With PET-MAD-S 1.6+D3(BJ) in UPET, the elastic constant C44, Debye temperature and elastic constant C33 were calculated for 13 crystals that contain aluminium. The results are listed in the table.

| crystal | structure | C44 (GPa) | elastic Debye temperature (K) | C33 (GPa) |
|---|---|---|---|---|
| AlCuTe2 | P3m1 | 16 | 221.6 | 102 |
| AlGa2InSb4 | P3m1 | 21 | 236.4 | 104 |
| Al4GaSb5 | R3m | 24 | 262.8 | 100 |
| AlGa2Sb3 | P3m1 | 24 | 250.2 | 101 |
| Al2InBi3 | I-4m2 | 30 | 190.1 | 63 |
| Al6As5P | P3m1 | 33 | 402.8 | 156 |
| Al2InAsP2 | P3m1 | 33 | 374.6 | 145 |
| Al3GaAs3P | R3m | 37 | 389.8 | 146 |
| Al3As2P | P3m1 | 37 | 422.4 | 149 |
| Al2PN | P3m1 | 58 | 644.7 | 254 |
| Al2PN | R3m | 61 | 666.5 | 299 |
| GaAlN2 | P3m1 | 103 | 742.9 | 386 |
| Al3Ga3WO12 | R3 | 133 | 645.4 | 332 |

At the top of the range in Debye temperature stands GaAlN2, with 742.9 K. At the bottom stands Al2InBi3, with 190.1 K. Crystals with a higher elastic constant C33 mostly have a higher Debye temperature as well. This is a tendency, not a strict rule. AlCuTe2 is an exception. Its elastic constant C33 is higher than that of Al4GaSb5 (102 GPa against 100 GPa). Yet its Debye temperature, 221.6 K, is lower than that of Al4GaSb5, 262.8 K. Of these crystals, 3 contain nitrogen. Their mean Debye temperature is 684.7 K. For the others, it is 339.6 K.